I ran PBEsol calculations in VASP for 12 films with (001) faces. The table gives their electron affinity and band gap.

\begin{tabular}{lrrrr}
\hline
crystal & crystal structure & film & electron affinity (eV) & band gap (eV) \\
\hline
SiGe2F(001) & – & 10 Å, H-capped, F at the surface & 6.4 & 0.6 \\
Co2GeSeS2(001) & P2\_1 & 11.1 Å & 5.0 & 0.2 \\
GeO2(001) & Pbcn & 4.8 Å & 4.9 & 3.4 \\
SiO2(001) & P4\_12\_12 & 8.8 Å & 4.5 & 3.6 \\
SiGeN2O(001) & P2\_1 & 4.8 Å & 4.1 & 2.5 \\
AlSiP3(001) & Pnma & 6.1 Å & 4.0 & 1.1 \\
LaGaO3(001) & Pnma & 11.0 Å & 3.6 & 2.5 \\
TeO2(001) & P4\_12\_12 & 7.4 Å & 2.9 & 3.3 \\
MgS(001) & – & 10 Å, Mg at the surface & 2.7 & 2.9 \\
CaI2(001) & Pnnm & 4.5 Å & 2.7 & 4.1 \\
PbF2(001) & P2\_12\_12\_1 & 16.1 Å & 2.4 & 4.1 \\
LaScO3(001) & Pnma & 11.3 Å & 1.9 & 3.6 \\
\hline
\end{tabular}

For electron affinity, SiGe2F(001) is at the top with 6.4 eV. LaScO3(001) is at the bottom with 1.9 eV. Band gap and electron affinity mostly move in opposite directions. Where the band gap is larger, the electron affinity is usually smaller. Compare GeO2(001) with LaGaO3(001). GeO2(001) has the larger band gap of the two, 3.4 eV against 2.5 eV. Its electron affinity is still larger, 4.9 eV against 3.6 eV. Likewise, SiO2(001) and MgS(001) do not follow it. For band gap, SiO2(001) comes out at 3.6 eV and MgS(001) at 2.9 eV, so SiO2(001) has the larger band gap. For electron affinity, SiO2(001) gives 4.5 eV and MgS(001) gives 2.7 eV, so the electron affinity of SiO2(001) is larger. Split the table by whether the crystals contain germanium. The 4 that do average 5.1 eV in electron affinity, the others 3.1 eV.